For 9 crystals of space group P2/m that contain antimony I computed the net spin moment per atom, density and volume per atom with PBEsol in VASP 6.6.1, and the results are collected in the table below.

\begin{tabular}{lrrr}
\hline
crystal & net moment per atom (μB) & density (g/cm³) & volume per atom (Å³) \\
\hline
Fe3WSb4 & 0.4 & 9.8 & 17.8 \\
Mn3WSb4 & 1.0 & 9.2 & 19.0 \\
FeCoSb4 & 0.1 & 8.6 & 19.5 \\
Cr3WSb4 & 1.0 & 8.7 & 19.7 \\
MnCoSb4 & 0.3 & 8.2 & 20.2 \\
CrCoSb4 & 0.3 & 8.1 & 20.4 \\
CrMoSb4 & 0.0 & 7.8 & 22.5 \\
VSbTe2Se2 & 0.0 & 6.3 & 25.6 \\
CaTiCd4Sb4 & 0.2 & 6.6 & 25.9 \\
\hline
\end{tabular}

Of all the entries, CaTiCd4Sb4 shows the largest volume per atom (25.9 Å³) and Fe3WSb4 the smallest (17.8 Å³). As a rough rule in this table, the density is lower for crystals whose volume per atom is larger, although not every pair follows it. The trend breaks for Cr3WSb4 relative to FeCoSb4, where a larger volume per atom (19.7 Å³ rather than 19.5 Å³) comes with a density that is higher, namely 8.7 g/cm³ rather than 8.6 g/cm³.